Listed here are 12 crystals that contain lithium with their longitudinal speed of sound and transverse speed of sound, calculated at the SevenNet-0 level using SevenNet.

```
crystal     structure  longitudinal speed of sound (km/s)  transverse speed of sound (km/s)
Li3AsO4        I4/mmm                                 7.1                              4.44
Li16Sb2N8O        R-3                                 7.0                              4.23
Li2TaSbO6          R3                                 6.3                              3.75
LiZnPO4          Pnma                                 6.1                              3.02
LiTa2AgO6        Cmmm                                 5.8                              3.22
NaLiSc2F8        P2/m                                 5.1                              2.25
LiTaNbAgO6         R3                                 4.8                              2.40
LiGa2Co       Heusler                                 4.4                              1.65
LiCuAg           Imma                                 4.1                              1.92
LiPbBO4           I-4                                 4.0                              2.18
LiAgCl2        Pmn2_1                                 3.2                              1.37
LiHf5           P-62m                                 3.1                              1.13
```

Crystals with a higher transverse speed of sound mostly have a higher longitudinal speed of sound as well. Compared with LiGa2Co, LiPbBO4 has a higher transverse speed of sound, 2.18 km/s against 1.65 km/s. Its longitudinal speed of sound, however, is lower: 4.0 km/s for LiPbBO4 and 4.4 km/s for LiGa2Co. The transverse speed of sound ranges from 1.13 km/s for LiHf5 to 4.44 km/s for Li3AsO4. Averaged over the 7 crystals that contain oxygen, the transverse speed of sound is 3.32 km/s. For the rest of the table, the mean is 1.66 km/s.